For 8 crystals of space group P-6m2, we calculated the formation energy and net spin moment per atom with PBE, using CP2K. The results are given below. No calculation enters the mean atomic mass, which is fixed by the chemical formula.

| crystal | formation energy (eV/atom) | mean atomic mass (u) | net moment per atom (μB) |
|---|---|---|---|
| Mn3Al3IrSn | -0.05 | 69.59 | 0.776 |
| NbCo6Mo | -0.08 | 67.81 | 0.275 |
| NbCo6W | -0.09 | 78.79 | 0.272 |
| TaCo6W | -0.13 | 89.80 | 0.260 |
| Al3Co2Cu3 | -0.14 | 48.68 | 0.000 |
| KMoAsCl2 | -0.81 | 56.17 | 0.246 |
| Li2MnZnO4 | -1.66 | 24.77 | 0.375 |
| BaCaV2O6 | -2.55 | 37.53 | 0.044 |

Mn3Al3IrSn has the highest formation energy in the table, and BaCaV2O6 has the lowest formation energy. The formation energy mostly increases together with the mean atomic mass. Compared with Mn3Al3IrSn, TaCo6W has a higher mean atomic mass (89.80 u against 69.59 u) but a lower formation energy (-0.13 eV/atom against -0.05 eV/atom), contrary to the trend. For the 4 crystals that contain cobalt, the mean formation energy is -0.11 eV/atom. The remaining crystals average -1.27 eV/atom.